### Films that contain cobalt and their calculated maximum atomic spin moment and density of states near the Fermi level

All maximum atomic spin moment and density of states near the Fermi level values for the 12 films that contain cobalt below were calculated in GPAW 26.7.0 at the LDA level. Before these calculations, all structures were relaxed with PBE.

```
crystal          crystal structure                     film  max. spin moment of an atom (μB)  DOS within 0.2 eV of the Fermi level (states/eV per atom)
ZrCoH3(100)                   Cmcm                    5.3 Å                              0.73                                                      0.505
MgCoCu(0001)                     –  13 Å, Mg at the surface                              1.30                                                      0.852
CoNi(111)                        –   8 Å, Ni at the surface                              1.68                                                      1.448
CoPd(111)                        –   8 Å, Pd at the surface                              1.74                                                      0.942
CoRh(111)                        –   8 Å, Rh at the surface                              1.77                                                      1.568
CoAg(11-20)                WC type                    5.4 Å                              1.82                                                      1.392
Co9Cu(010)                    Amm2                   12.5 Å                              1.84                                                      0.978
Co3Ag2Pd(11-20)                  –   8 Å, Pd at the surface                              1.91                                                      1.254
Co3Ag2Rh(11-20)                  –   8 Å, Rh at the surface                              1.94                                                      1.386
Fe3CoB2(110)                  Fmm2                    3.6 Å                              2.39                                                      0.968
AlFeCo2(110)                     –   8 Å, Al at the surface                              2.55                                                      0.743
TiFeCo2(110)                     –   8 Å, Ti at the surface                              2.58                                                      0.865
```

The maximum atomic spin moment ranges from 0.73 μB for ZrCoH3(100) up to 2.58 μB for TiFeCo2(110). No consistent pattern links the density of states near the Fermi level to the maximum atomic spin moment among the crystals listed. A mean maximum atomic spin moment of 2.51 μB is found for the 3 crystals that contain iron, against 1.64 μB for all other entries.